For 13 point defects in crystals that contain iron I computed the density of states near the Fermi level and maximum atomic spin moment with LDA in SIESTA 5.4.2. The table gives the results. The calculations start from structures previously relaxed with PBEsol.

<table>
<tr><th>crystal</th><th>crystal structure</th><th>defect</th><th>DOS within 0.4 eV of the Fermi level (states/eV per atom)</th><th>max. spin moment of an atom (μB)</th></tr>
<tr><td>FeNiB2</td><td>I-4m2</td><td>10% Cu</td><td>0.57</td><td>0.967</td></tr>
<tr><td>AlFeCo2</td><td>P4/mmm</td><td>25% Mo</td><td>0.84</td><td>2.600</td></tr>
<tr><td>Li2FeNiO4</td><td>I-4m2</td><td>Ni vacancy, cell of 31 atoms</td><td>0.41</td><td>2.645</td></tr>
<tr><td>YScFe4</td><td>F-43m</td><td>Sc vacancy, cell of 23 atoms</td><td>1.05</td><td>1.631</td></tr>
<tr><td>KFeF3</td><td>I4/mcm</td><td>K vacancy, cell of 29 atoms</td><td>0.65</td><td>3.775</td></tr>
<tr><td>MnIn2FeO6</td><td>P-6m2</td><td>O vacancy (next to 3 Fe), cell of 29 atoms</td><td>0.35</td><td>3.351</td></tr>
<tr><td>FeNiPdPt</td><td>Pmmm</td><td>12.5% Co</td><td>0.96</td><td>3.039</td></tr>
<tr><td>FeNiPd2</td><td>P2/m</td><td>Ni-on-Pd antisite (next to 2 Fe, 4 Ni and 6 Pd), cell of 32 atoms</td><td>1.05</td><td>2.958</td></tr>
<tr><td>LiFeP</td><td>P4/nmm</td><td>25% Cr</td><td>0.68</td><td>0.520</td></tr>
<tr><td>In2FeS4</td><td>spinel</td><td>Cl-doped, cell of 28 atoms</td><td>0.42</td><td>3.107</td></tr>
<tr><td>HfFeGe</td><td>P-62m</td><td>Ge vacancy (next to 6 Fe and 3 Hf), cell of 26 atoms</td><td>0.75</td><td>1.090</td></tr>
<tr><td>Cr2FeS4</td><td>spinel</td><td>Ti-doped, cell of 28 atoms</td><td>0.66</td><td>2.751</td></tr>
<tr><td>FeAgO2</td><td>R-3m</td><td>14.3% Mn</td><td>0.62</td><td>2.275</td></tr>
</table>

Of all entries, the K vacancy in KFeF3 shows the largest maximum atomic spin moment, at 3.775 μB, while the smallest maximum atomic spin moment belongs to LiFeP with 25% Cr, at 0.520 μB. Across these crystals, the density of states near the Fermi level shows no clear dependence on the maximum atomic spin moment. For AlFeCo2 with 25% Mo the maximum atomic spin moment is 2.600 μB and the density of states near the Fermi level 0.84 states/eV per atom. For the Ni vacancy in Li2FeNiO4 the maximum atomic spin moment is similar at 2.645 μB, but the density of states near the Fermi level is clearly different at 0.41 states/eV per atom.